**Log entry, germanium vacancies in crystals that contain germanium: outward shift of the neighbours and maximum shift of a host atom**

This table holds the outward shift of the neighbours and maximum shift of a host atom for 10 germanium vacancies in crystals that contain germanium. None of it is measured: the numbers were computed with Tersoff, using LAMMPS.

| crystal | crystal structure | defect | mean outward shift of neighbours (Å) | max. shift of a host atom (Å) |
|---|---|---|---|---|
| SiGe5 | Imm2 | Ge vacancy (next to 2 Ge and 2 Si), cell of 29 atoms | 0.15 | 0.201 |
| SiGe3 | C2/m | Ge vacancy (site 2 of 3), cell of 31 atoms | 0.13 | 0.182 |
| SiGe7 | Cm | Ge vacancy (site 6 of 7), cell of 31 atoms | 0.09 | 0.138 |
| Si5Ge7 | Cm | Ge vacancy (site 7 of 7), cell of 23 atoms | 0.09 | 0.156 |
| SiGe | Cm | Ge vacancy (site 4 of 6), cell of 35 atoms | -0.11 | 0.562 |
| Si3Ge | Pmn2_1 | Ge vacancy, cell of 31 atoms | -0.13 | 0.587 |
| Si3Ge2 | C2/m | Ge vacancy (next to 1 Ge and 3 Si), cell of 29 atoms | -0.15 | 0.596 |
| Si7Ge3 | Cm | Ge vacancy (site 3 of 3), cell of 29 atoms | -0.17 | 0.602 |
| Si7Ge5 | Cm | Ge vacancy (site 5 of 5), cell of 35 atoms | -0.65 | 2.550 |
| Si3Ge7 | R3m | Ge vacancy (site 1 of 7), cell of 39 atoms | -0.67 | 2.621 |

Where the maximum shift of a host atom is larger, the outward shift of the neighbours is usually smaller. Take the Ge vacancy in SiGe5 (maximum shift of a host atom 0.201 Å, outward shift of the neighbours 0.15 Å) and the Ge vacancy in SiGe7 (maximum shift of a host atom 0.138 Å, outward shift of the neighbours 0.09 Å). The first has the larger maximum shift of a host atom, but its outward shift of the neighbours is larger, which goes against the trend. Of all the entries, the Ge vacancy in SiGe5 has the largest outward shift of the neighbours, at 0.15 Å, and the Ge vacancy in Si3Ge7 has the smallest, at -0.67 Å.